We have now completed r2SCAN calculations in VASP for 7 crystals of space group P-62m that contain phosphorus, and the table below gives the resulting lattice parameter c, mean nearest-neighbour distance and density of states near the Fermi level for each of them.

| crystal | c (Å) | mean nearest-neighbour distance (Å) | DOS within 0.2 eV of the Fermi level (states/eV per atom) |
|---|---|---|---|
| Hf2P | 3.695 | 2.68 | 0.603 |
| ZrRuP | 3.806 | 2.55 | 0.611 |
| Ti2P | 3.506 | 2.52 | 0.813 |
| TiOsP | 3.708 | 2.45 | 0.669 |
| TiCrP | 3.229 | 2.40 | 0.499 |
| MnFeP | 3.210 | 2.33 | 0.300 |
| Ni2P | 3.347 | 2.24 | 0.567 |

On the whole, crystals with a higher density of states near the Fermi level also tend to have a larger lattice parameter c, although the trend is not without exceptions. Against this trend, Ti2P combines a higher density of states near the Fermi level than ZrRuP (0.813 states/eV per atom versus 0.611 states/eV per atom) with a lattice parameter c that is smaller (3.506 Å versus 3.806 Å). The density of states near the Fermi level ranges from 0.300 states/eV per atom for MnFeP up to 0.813 states/eV per atom for Ti2P.